# Survey of maximum gap near the Fermi level and maximum atomic spin moment in point defects in crystals that contain nitrogen

This table collects the maximum gap near the Fermi level and maximum atomic spin moment of 15 point defects in crystals that contain nitrogen. The values come from r2SCAN calculations carried out in VASP. Relaxation of the structures was done separately, with PBEsol, before the present calculations.

```
crystal    crystal structure                                                                                         defect  max. gap near the Fermi level (eV)  max. spin moment of an atom (μB)
AlN                   Cmc2_1                                              12.5% Cd, +3% biaxial strain in the (10-10) plane                                2.94                              0.22
Li3N                  P6/mmm                                                     Li vacancy (2-fold site), cell of 31 atoms                                1.04                              0.35
Al3BN4                 P-42m                     Li interstitial, +2.4% biaxial strain in the (001) plane, cell of 33 atoms                                1.52                              0.18
Ge3Sn3N8                  Pm                                                     Sn vacancy (site 1 of 3), cell of 27 atoms                                0.54                              0.64
Si3N4                 P6_3/m                                                                                        6.25% C                                2.57                              0.39
InAlN2                    Cm                            Si-doped, +1% biaxial strain in the (10-10) plane, cell of 32 atoms                                0.70                              0.18
MgSiN2                 I-42d                                                                    N vacancy, cell of 31 atoms                                1.83                              0.14
Ge3N4                  I-43d                                                                     Ga-doped, cell of 28 atoms                                2.27                              0.07
YInN2                   R-3m                                                                    Y vacancy, cell of 27 atoms                                1.99                              0.26
Sc2AlGaN4                I-4                                                     Sc vacancy (site 2 of 2), cell of 31 atoms                                1.59                              0.17
NiCN2                   Cmcm                                                                   Ni vacancy, cell of 31 atoms                                0.69                              1.45
Sc3GaN4                P-43m                                                               F interstitial, cell of 33 atoms                                2.96                              0.13
Li2SnN2                P-3m1                                                                   Sn vacancy, cell of 44 atoms                                1.71                              0.39
HfSi5N8                  I-4                                                     N vacancy (next to 3 Si), cell of 27 atoms                                1.20                              0.20
ZnSiN2                   R3m  N vacancy (next to 3 Si and 1 Zn), −1.2% biaxial strain in the (0001) plane, cell of 27 atoms                                0.53                              0.11
```

Sorting by maximum gap near the Fermi level gives no consistent order in maximum atomic spin moment. At the two ends of the range in maximum atomic spin moment stand the Ni vacancy in NiCN2, with 1.45 μB, and Ga-doped Ge3N4, with 0.07 μB. Si-doped InAlN2 and the Ni vacancy in NiCN2 are close in maximum gap near the Fermi level, at 0.70 eV and 0.69 eV, yet well apart in maximum atomic spin moment, at 0.18 μB and 1.45 μB.